Crystals that contain arsenic: elastic constant C13, shear modulus and elastic constant C33

Here 10 crystals that contain arsenic are set side by side by their elastic constant C13, shear modulus and elastic constant C33. Every value was computed with PET-OMat-S using UPET.

```json
[
  {"crystal": "Mg2ZnAs2", "structure": "P-4m2", "C13 (GPa)": 38.0, "shear modulus (GPa)": 34.16, "C33 (GPa)": 99},
  {"crystal": "NbMnAs2", "structure": "P-3m1", "C13 (GPa)": 82.5, "shear modulus (GPa)": 71.23, "C33 (GPa)": 195},
  {"crystal": "Al2AsP", "structure": "R-3m", "C13 (GPa)": 70.0, "shear modulus (GPa)": 48.26, "C33 (GPa)": 156},
  {"crystal": "Mg4SiSn3As8", "structure": "P3m1", "C13 (GPa)": 24.0, "shear modulus (GPa)": 15.40, "C33 (GPa)": 73},
  {"crystal": "Na2FeCoAs2", "structure": "P-4m2", "C13 (GPa)": 28.9, "shear modulus (GPa)": 28.54, "C33 (GPa)": 50},
  {"crystal": "Ga4As3", "structure": "R-3m", "C13 (GPa)": 48.6, "shear modulus (GPa)": 5.96, "C33 (GPa)": 62},
  {"crystal": "Ga2InAs2P", "structure": "I-4m2", "C13 (GPa)": 44.5, "shear modulus (GPa)": 33.68, "C33 (GPa)": 92},
  {"crystal": "ZrAs", "structure": "P6_3/mmc", "C13 (GPa)": 91.9, "shear modulus (GPa)": 62.60, "C33 (GPa)": 188},
  {"crystal": "Al4InAs2P3", "structure": "R3m", "C13 (GPa)": 35.9, "shear modulus (GPa)": 39.73, "C33 (GPa)": 142},
  {"crystal": "V2Al3As3", "structure": "R32", "C13 (GPa)": 65.7, "shear modulus (GPa)": 31.96, "C33 (GPa)": 134}
]
```

There is a general trend linking the two properties. Crystals whose elastic constant C33 is higher mostly have an elastic constant C13 that is higher too. Not every crystal follows suit. Although Al4InAs2P3 exceeds Ga4As3 in elastic constant C33, with 142 GPa against 62 GPa, its elastic constant C13 of 35.9 GPa is lower than that of Ga4As3, which is 48.6 GPa. The highest elastic constant C13 in the table belongs to ZrAs, at 91.9 GPa, while Mg4SiSn3As8 sits at the other end with 24.0 GPa.